Table of effective electron mass and minimum direct gap for crystals of space group Pm

Below are 9 crystals of space group Pm. Their effective electron mass and minimum direct gap come from calculations with r2SCAN in VASP. Before these calculations, the structures had been relaxed with a different method, PBE. The column with the mean atomic mass needs no calculation. The formula is enough to find it.

| crystal | electron mass (mₑ) | minimum direct gap (eV) | mean atomic mass (u) |
|---|---|---|---|
| TaNb2VO10 | 2.39 | 1.967 | 41.3 |
| TiSnPb2O6 | 0.61 | 2.440 | 67.7 |
| TaSbO5 | 0.47 | 2.239 | 54.7 |
| Hf3Ge3N8 | 0.29 | 1.646 | 61.8 |
| SiGeSnN4 | 0.27 | 1.948 | 39.4 |
| SiGeSn2O8 | 0.24 | 1.834 | 38.8 |
| HfSn2N4 | 0.23 | 1.005 | 67.4 |
| ZnCd3Se2S2 | 0.13 | 1.088 | 78.1 |
| Ga4SbAs2P | 0.04 | 0.357 | 72.7 |

The largest minimum direct gap belongs to TiSnPb2O6, with 2.440 eV. The smallest minimum direct gap belongs to Ga4SbAs2P, with 0.357 eV. Crystals with a larger minimum direct gap mostly have a larger effective electron mass as well. This is a trend, not a strict rule.

Compare TiSnPb2O6 with TaNb2VO10. The minimum direct gap is larger for TiSnPb2O6 (2.440 eV) than for TaNb2VO10 (1.967 eV). But the effective electron mass of TiSnPb2O6 (0.61 mₑ) is smaller than that of TaNb2VO10 (2.39 mₑ). 4 crystals in the table contain oxygen. Their mean minimum direct gap is 2.120 eV. The other crystals have a mean minimum direct gap of 1.209 eV. Compare TaNb2VO10 and SiGeSnN4. Their minimum direct gap is nearly equal, at 1.967 eV and 1.948 eV. Their effective electron mass differs clearly, at 2.39 mₑ and 0.27 mₑ.